Lattice parameter c and c-axis Drude plasma energy for a set of crystals of the CdI2 type: calculated values

For 10 crystals of the CdI2 type, the lattice parameter c and c-axis Drude plasma energy were calculated with PBEsol using VASP. The results are collected in the following table.

```
crystal	c (Å)	c-axis Drude plasma energy (eV)
NbTe2	6.68	2.84
CoCu2	6.21	6.39
FeCo2	6.07	5.79
Ge2O	5.78	7.09
Ag2F	5.74	2.64
Ta2Si	5.49	4.05
Nb2Si	5.35	4.91
Ti2S	5.09	2.55
Nb2C	4.95	3.24
Ag2H	4.89	7.63
```

The c-axis Drude plasma energy ranges from 2.55 eV for Ti2S to 7.63 eV for Ag2H. Sorting the crystals by c-axis Drude plasma energy does not bring out any consistent trend in the lattice parameter c.